# Elastic constant C44, elastic constant C11 and transverse speed of sound of crystals that contain thallium

In this exercise we look at 8 crystals that contain thallium. For each one, the elastic constant C44, elastic constant C11 and transverse speed of sound were calculated with MACE-MPA-0, using MACE.

| crystal | C44 (GPa) | C11 (GPa) | transverse speed of sound (km/s) |
|---|---|---|---|
| Mn2GaTlNi4 (R-3m) | 43.71 | 234.92 | 2.01 |
| TlCd3 (R-3m) | 5.36 | 28.37 | 0.60 |
| Tl2CuAgS4 (I-4) | 20.61 | 59.29 | 1.54 |
| Sc3TlB (Pm-3m) | 35.47 | 135.32 | 2.73 |
| MgTl2N2 (R-3m) | 18.07 | 134.72 | 1.82 |
| LaTlTe2 (R-3m) | 15.77 | 54.44 | 1.55 |
| TlCuSe2 (P-4m2) | 12.02 | 63.47 | 1.29 |
| Cs2TlMoF6 (Fm-3m) | 3.48 | 55.96 | 1.29 |

Reading down the transverse speed of sound column, Sc3TlB has the highest value at 2.73 km/s, and TlCd3 has the lowest at 0.60 km/s. In most rows, the elastic constant C44 is higher when the transverse speed of sound is higher. This is a tendency rather than a strict rule. Compare Sc3TlB and Mn2GaTlNi4. Sc3TlB has the higher transverse speed of sound, 2.73 km/s against 2.01 km/s. But its elastic constant C44, 35.47 GPa, is lower than the 43.71 GPa of Mn2GaTlNi4.